**Calculated effective hole mass and bulk modulus of crystals that contain lithium**

This table gathers calculated values of the effective hole mass and bulk modulus for 6 crystals that contain lithium. All of them come from PBEsol calculations run in ABINIT.

\begin{tabular}{lrr}
\hline
crystal & hole mass (mₑ) & bulk modulus (GPa) \\
\hline
LiNbCl6 (R-3) & 1.506 & 18.68 \\
Li2O (antifluorite) & 1.328 & 83.54 \\
Li2S (antifluorite) & 0.696 & 42.18 \\
Li2Se (antifluorite) & 0.560 & 35.21 \\
Li2Te (antifluorite) & 0.448 & 27.25 \\
CaLiH3 (cubic perovskite) & 0.254 & 50.69 \\
\hline
\end{tabular}

Of the crystals in the table, Li2O has the highest bulk modulus, at 83.54 GPa, and LiNbCl6 the lowest bulk modulus, at 18.68 GPa. The bulk modulus gives little indication of the effective hole mass here, since the two do not follow each other in any clear way. The bulk modulus drops steadily through the series Li2O 83.54 GPa, Li2S 42.18 GPa, Li2Se 35.21 GPa, Li2Te 27.25 GPa, where one element is replaced by the next one down its group.